This table lists the minimum direct gap, mean nearest-neighbour distance and formation energy of 7 crystals that contain bismuth. The values were calculated with vdW-DF-C09 in SIESTA 5.4.2. The calculations did not produce the mean atomic mass. It was worked out from the formula.

```json
[
  {"crystal": "Bi2Sb2Te3Se3", "structure": "Cm", "mean atomic mass (u)": 128.1, "minimum direct gap (eV)": 0.20, "mean nearest-neighbour distance (Å)": 2.951, "formation energy (eV/atom)": -0.24},
  {"crystal": "GeSnBi4Se8", "structure": "C2/m", "mean atomic mass (u)": 118.5, "minimum direct gap (eV)": 0.19, "mean nearest-neighbour distance (Å)": 2.877, "formation energy (eV/atom)": -0.42},
  {"crystal": "Bi2Se3", "structure": "R-3m", "mean atomic mass (u)": 131.0, "minimum direct gap (eV)": 0.18, "mean nearest-neighbour distance (Å)": 2.929, "formation energy (eV/atom)": -0.42},
  {"crystal": "LiBiS2", "structure": "Amm2", "mean atomic mass (u)": 70.0, "minimum direct gap (eV)": 1.36, "mean nearest-neighbour distance (Å)": 2.594, "formation energy (eV/atom)": -0.77},
  {"crystal": "AgBiCl4", "structure": "C2/m", "mean atomic mass (u)": 76.4, "minimum direct gap (eV)": 1.44, "mean nearest-neighbour distance (Å)": 2.731, "formation energy (eV/atom)": -1.01},
  {"crystal": "Ba2BiSbO6", "structure": "R-3", "mean atomic mass (u)": 70.1, "minimum direct gap (eV)": 2.28, "mean nearest-neighbour distance (Å)": 2.202, "formation energy (eV/atom)": -2.34},
  {"crystal": "NaTi2BiO6", "structure": "P4/mmm", "mean atomic mass (u)": 42.4, "minimum direct gap (eV)": 2.33, "mean nearest-neighbour distance (Å)": 2.082, "formation energy (eV/atom)": -2.67}
]
```

The formation energy and the mean nearest-neighbour distance seem to rise together. There may be exceptions to this. One exception can be seen when LiBiS2 is compared with AgBiCl4. LiBiS2 has the higher formation energy, -0.77 eV/atom against -1.01 eV/atom. But its mean nearest-neighbour distance is smaller, 2.594 Å against 2.731 Å.